# Table of maximum shift of a host atom and outward shift of the neighbours for point defects in crystals that contain phosphorus

Listed here are the maximum shift of a host atom and outward shift of the neighbours of 10 point defects in crystals that contain phosphorus. All values were obtained from PET-OMat-S calculations run in UPET 0.3.1.

```
crystal    crystal structure                                                      defect  max. shift of a host atom (Å)  mean outward shift of neighbours (Å)
AlInAsP                 P3m1  Al-on-P antisite (next to 3 Al and 1 In), cell of 36 atoms                           0.18                                  0.13
AlIn3As3P               P3m1                          Al-on-P antisite, cell of 32 atoms                           0.23                                  0.11
Sr3P2O8                 R-3m                  Sr vacancy (6-fold site), cell of 51 atoms                           0.12                                  0.06
AlInSbP                 Pmm2                         Al-on-In antisite, cell of 32 atoms                           0.15                                 -0.15
Hf3Si3P8                  C2           Hf-on-Si antisite (6-fold site), cell of 28 atoms                           0.46                                  0.13
CaCo2P2               I4/mmm                                Ca vacancy, cell of 24 atoms                           0.03                                 -0.01
In5BP2N4                P3m1            In-on-P antisite (3-fold site), cell of 36 atoms                           0.31                                  0.31
BPO4                     I-4                           P-on-B antisite, cell of 30 atoms                           0.69                                  0.13
AlGaIn2P4                R3m                          P-on-Ga antisite, cell of 32 atoms                           0.19                                 -0.03
Ga5As4P                  R3m            P-on-As antisite (site 2 of 4), cell of 30 atoms                           0.07                                 -0.07
```

On the whole, maximum shift of a host atom increases along with outward shift of the neighbours: where the outward shift of the neighbours is larger, the maximum shift of a host atom is usually larger too. An exception is found for the Ca vacancy in CaCo2P2 and the Al-on-In antisite in AlInSbP: the Ca vacancy in CaCo2P2 has the larger outward shift of the neighbours of the two (-0.01 Å against -0.15 Å), yet its maximum shift of a host atom is smaller (0.03 Å against 0.15 Å). This is also observed for the Al-on-P antisite in AlInAsP and the Al-on-P antisite in AlIn3As3P. Here, the Al-on-P antisite in AlInAsP is found to have the larger outward shift of the neighbours of the two (0.13 Å, against 0.11 Å for the Al-on-P antisite in AlIn3As3P), but a maximum shift of a host atom of 0.18 Å, which is smaller than the 0.23 Å of the Al-on-P antisite in AlIn3As3P. The largest maximum shift of a host atom in the table is found for the P-on-B antisite in BPO4 (0.69 Å), and the smallest maximum shift of a host atom for the Ca vacancy in CaCo2P2 (0.03 Å).